## Calculated effective electron mass and effective hole mass for sheets that contain antimony

The table gives effective electron mass and effective hole mass of 8 sheets that contain antimony. These are calculated values, obtained with LDA in VASP 6.6.1.

```
crystal,form,electron mass (mₑ),hole mass (mₑ)
Sb2Te3,2 layers,0.1,0.1
SnSb2Te4,single layer,0.1,0.1
SnBiSbTe4,single layer,0.1,0.1
ScSnSbTe4,single layer,0.2,0.1
Sb2S3,single layer,0.2,1.9
Sb2IBrO2,single layer,0.2,0.4
Sb8Te3Se6S3,single layer,0.3,0.6
Sb4Se3S3,single layer,0.3,0.5
```

In most cases, a larger effective hole mass goes with a larger effective electron mass. An exception: Sb2S3 has a larger effective hole mass than Sb4Se3S3 (1.9 mₑ, 0.5 mₑ), but a smaller effective electron mass (0.2 mₑ, 0.3 mₑ). For crystals that contain sulfur (3 of them), the average effective hole mass is 1.0 mₑ. For the others it is 0.2 mₑ.